Films with (11-20) faces and their ionisation energy and minimum direct gap

This table gives calculated ionisation energy and minimum direct gap for 7 films with (11-20) faces. All values come from PBEsol+D3 calculations that we run in SIESTA 5.4.2. We first relax all structures with PBE and then carry out the calculations on them.

| crystal | crystal structure | film | ionisation energy (eV) | minimum direct gap (eV) |
|---|---|---|---|---|
| InAlN2(11-20) | P3m1 | 10.0 Å | 5.3 | 1.0 |
| Cd3Hg2SeS4(11-20) | R3m | 4.2 Å | 5.7 | 1.9 |
| AlInAsP(11-20) | R3m | 6.2 Å | 5.2 | 0.5 |
| InN(11-20) | wurtzite | 10.7 Å | 5.3 | 0.5 |
| MgZn3Se2S2(11-20) | P3m1 | 8.0 Å | 5.9 | 2.6 |
| MgZn4SeS4(11-20) | R3m | 3.9 Å | 6.2 | 3.4 |
| MgCd2SeS2(11-20) | P3m1 | 8.4 Å | 6.1 | 2.1 |

MgZn4SeS4(11-20) has the highest ionisation energy in the table (6.2 eV), and AlInAsP(11-20) has the lowest ionisation energy (5.2 eV). Most crystals follow one pattern here: the larger the minimum direct gap, the higher the ionisation energy. Compared with MgCd2SeS2(11-20), MgZn3Se2S2(11-20) goes against the trend. It has a larger minimum direct gap, 2.6 eV instead of 2.1 eV, and still its ionisation energy of 5.9 eV is lower than the 6.1 eV of MgCd2SeS2(11-20).